The mean nearest-neighbour distance and density of states near the Fermi level shown here for 9 crystals of space group P4_2/mmc come from r2SCAN calculations run in the unnamed plane-wave code.

\begin{tabular}{lrr}
\hline
crystal & mean nearest-neighbour distance (Å) & DOS within 0.2 eV of the Fermi level (states/eV per atom) \\
\hline
AgPbAs & 2.648 & 0.21 \\
W3Mo & 2.594 & 0.37 \\
LiPbN & 2.136 & 0.20 \\
KPbAs & 2.994 & 0.53 \\
LiPbAs & 2.631 & 0.18 \\
AgO & 2.131 & 0.44 \\
NaPbAs & 2.799 & 0.23 \\
PtTe & 2.608 & 0.09 \\
CuS & 2.286 & 0.39 \\
\hline
\end{tabular}

Across the table, knowing the mean nearest-neighbour distance of a crystal says little about its density of states near the Fermi level. Close in mean nearest-neighbour distance (2.136 Å and 2.131 Å), LiPbN and AgO are clearly apart in density of states near the Fermi level (0.20 states/eV per atom and 0.44 states/eV per atom).